## Maximum zone-centre phonon frequency without LO shift, mean nearest-neighbour distance and shear modulus of crystals of space group Cm that contain nitrogen

The table below gives the maximum zone-centre phonon frequency without LO shift, mean nearest-neighbour distance and shear modulus of 13 crystals of space group Cm that contain nitrogen, calculated with PET-MAD-S 1.6 in UPET.

| crystal | max. phonon at Γ, no LO shift (cm⁻¹) | mean nearest-neighbour distance (Å) | shear modulus (GPa) |
|---|---|---|---|
| TaVCN | 654.40 | 2.129 | 189.3 |
| Zr3Ti3C2N4 | 625.43 | 2.186 | 163.9 |
| HfTi5CN5 | 685.88 | 2.109 | 157.5 |
| Zr6HfCN6 | 570.07 | 2.276 | 141.6 |
| ZrHf2TiN4 | 559.12 | 2.215 | 135.4 |
| W2MoN3 | 523.78 | 2.159 | 124.3 |
| Zr4HfV2N7 | 566.63 | 2.157 | 124.0 |
| Al4Ga2AsN5 | 753.02 | 1.952 | 100.8 |
| Al2GaPN2 | 680.96 | 1.986 | 87.4 |
| YAl4GaN6 | 842.01 | 1.914 | 86.2 |
| Al2GaAsN2 | 670.17 | 2.007 | 79.3 |
| Al2GaSbN2 | 695.47 | 2.047 | 68.7 |
| Y5GaN6 | 619.21 | 2.189 | 51.1 |

The highest maximum zone-centre phonon frequency without LO shift in the table belongs to YAl4GaN6, at 842.01 cm⁻¹, and the lowest to W2MoN3, at 523.78 cm⁻¹. Crystals with a larger mean nearest-neighbour distance tend to have a lower maximum zone-centre phonon frequency without LO shift. One exception is Zr6HfCN6. Its mean nearest-neighbour distance of 2.276 Å is larger than the 2.159 Å of W2MoN3, but its maximum zone-centre phonon frequency without LO shift, 570.07 cm⁻¹, is higher than that of W2MoN3, 523.78 cm⁻¹. Zr3Ti3C2N4 and Zr4HfV2N7 likewise depart from the pattern. The mean nearest-neighbour distance is larger for Zr3Ti3C2N4 (2.186 Å) than for Zr4HfV2N7 (2.157 Å), whereas the maximum zone-centre phonon frequency without LO shift is higher for Zr3Ti3C2N4 (625.43 cm⁻¹) than for Zr4HfV2N7 (566.63 cm⁻¹). The maximum zone-centre phonon frequency without LO shift changes direction along the group series Al2GaPN2 680.96 cm⁻¹, Al2GaAsN2 670.17 cm⁻¹, Al2GaSbN2 695.47 cm⁻¹.